Listed below are 10 crystals of space group P-1 that contain selenium together with their band gap and formation energy, as calculated with PBE in VASP. Unlike the other columns, the mean atomic mass is not calculated but read off from the formula.

```
crystal	band gap (eV)	formation energy (eV/atom)	mean atomic mass (u)
MgZnH4Se2O10	3.060	-1.1468	22.9
Na4SeO5	1.219	-1.3179	25.1
TeSe3O12	0.695	-0.2789	34.8
Te3SeO12	0.859	-0.6146	40.9
FeHSe2	0.000	-0.0409	53.7
Mo6PbSe4S4	0.000	-0.6107	81.8
TiTlAsSe5	0.799	-0.5012	90.3
CuWSe4	0.000	-0.0922	93.9
CsRbLu2Se4	1.964	-1.6936	110.5
Pb10TeSeS8	0.527	-0.5162	126.8
```

If we separate out the 4 crystals that contain oxygen, their mean band gap comes to 1.458 eV, while the rest average 0.548 eV. As a rule, crystals with a higher formation energy tend to have a smaller band gap, though the tendency is not strict. A counterexample is provided by TeSe3O12 and Mo6PbSe4S4. With a formation energy of -0.2789 eV/atom, TeSe3O12 lies above Mo6PbSe4S4 at -0.6107 eV/atom, but its band gap, at 0.695 eV, is larger than the 0.000 eV found for Mo6PbSe4S4. It should be kept in mind that some of these crystals exist only on paper. The calculations do not show whether each of them can actually be made.